This section looks at 14 crystals of three elements. For each of them, the maximum zone-centre phonon frequency without LO shift, minimum optical phonon frequency and mean nearest-neighbour distance were calculated with MACE-MPA-0, using MACE 0.3.16.

| crystal | structure | max. phonon at Γ, no LO shift (cm⁻¹) | min. optical phonon at Γ (cm⁻¹) | mean nearest-neighbour distance (Å) |
|---|---|---|---|---|
| BaSrGa4 | Pmmm | 186.43 | 65.9 | 2.8624 |
| Ge4SnSe5 | R-3m | 183.62 | -31.1 | 2.8529 |
| Au3Pd5Sn8 | Pm | 193.37 | 36.8 | 2.7725 |
| WMoSb2 | P-3m1 | 99.31 | 20.2 | 2.7349 |
| NbAl2Ru3 | P4/mmm | 346.01 | 106.3 | 2.6491 |
| LiGa2Ir | Heusler | 326.26 | 115.3 | 2.6277 |
| Zn2TeSe | R3m | 192.04 | 44.6 | 2.5397 |
| TaVGe2 | R-3m | 248.26 | 115.1 | 2.5238 |
| CoNi6Pd | Pmm2 | 269.61 | 122.5 | 2.4810 |
| GaAlAs2 | R3m | 330.47 | 70.6 | 2.4781 |
| Al2SbP | R3m | 408.00 | 75.8 | 2.4516 |
| PdIrGe | P4/nmm | 269.12 | 35.8 | 2.4261 |
| Ni3RuSi8 | P4/mmm | 337.18 | 84.8 | 2.3634 |
| In3Ni9C | P4/mmm | 517.18 | 78.3 | 2.3485 |

Crystals with a higher maximum zone-centre phonon frequency without LO shift mostly have a smaller mean nearest-neighbour distance, although this is a tendency and not a strict rule. An exception is NbAl2Ru3: its maximum zone-centre phonon frequency without LO shift is higher than that of PdIrGe (346.01 cm⁻¹ against 269.12 cm⁻¹), yet its mean nearest-neighbour distance is larger (2.6491 Å against 2.4261 Å). Of the crystals in the table, BaSrGa4 has the largest mean nearest-neighbour distance, at 2.8624 Å, and In3Ni9C has the smallest mean nearest-neighbour distance, at 2.3485 Å.

When a phonon frequency in this table is negative, it is really an imaginary frequency. This means the structure, as it is arranged here, is not stable.